**Calculated distance to the site's neighbours and change in volume per atom of point defects in crystals that contain silver**

For 12 point defects in crystals that contain silver, the distance to the site's neighbours and change in volume per atom were calculated with MACE-MPA-0. The program used was MACE. The table below shows the results.

| crystal | crystal structure | defect | mean distance to neighbours (Å) | change in volume (%) |
|---|---|---|---|---|
| InAgAsCl | P3m1 | 25% Zn | 2.453 | −2.525 |
| Ga2CuAgSe4 | I-4 | Zn-doped, cell of 32 atoms | 2.527 | −0.884 |
| TaCo2Ag | P4/mmm | 25% V | 2.662 | −0.842 |
| BaAg5 | P6/mmm | 6.67% Zn, −0.8% biaxial strain in the (0001) plane | 2.853 | −0.830 |
| Ag2PbO2 | C2/c | 25% N | 2.191 | −0.810 |
| TiAg | P4/nmm | Mn-doped, cell of 32 atoms | 2.867 | −0.612 |
| KAgMo2C2 | P-6m2 | In-doped, cell of 24 atoms | 3.062 | 0.332 |
| LaAl3Ag | I4mm | Sn-doped, cell of 45 atoms | 2.799 | 0.818 |
| ZnAg6Si | Pmm2 | In-doped, cell of 32 atoms | 2.967 | 1.698 |
| CdCuAgSiTe4 | I-4 | 12.5% Pb | 3.087 | 1.921 |
| Al4Co2AgRu | R-3m | Au-doped, cell of 32 atoms | 2.829 | 2.159 |
| NaLi4Ag3S4 | P-43m | 25% Pb | 2.919 | 14.178 |

NaLi4Ag3S4 with 25% Pb has the largest change in volume per atom, 14.178 %. InAgAsCl with 25% Zn has the smallest, −2.525 %. The table shows a tendency for the distance to the site's neighbours to increase with the change in volume per atom. Some crystals do not fit this tendency. The tendency does not hold for Au-doped Al4Co2AgRu and In-doped KAgMo2C2. For Au-doped Al4Co2AgRu, the change in volume per atom is 2.159 % and the distance to the site's neighbours is 2.829 Å. For In-doped KAgMo2C2, they are 0.332 % and 3.062 Å. So Au-doped Al4Co2AgRu has the larger change in volume per atom but the smaller distance to the site's neighbours. A further exception is Ag2PbO2 with 25% N compared with Zn-doped Ga2CuAgSe4. The change in volume per atom of Ag2PbO2 with 25% N is larger (−0.810 % versus −0.884 %), while its distance to the site's neighbours is smaller (2.191 Å versus 2.527 Å).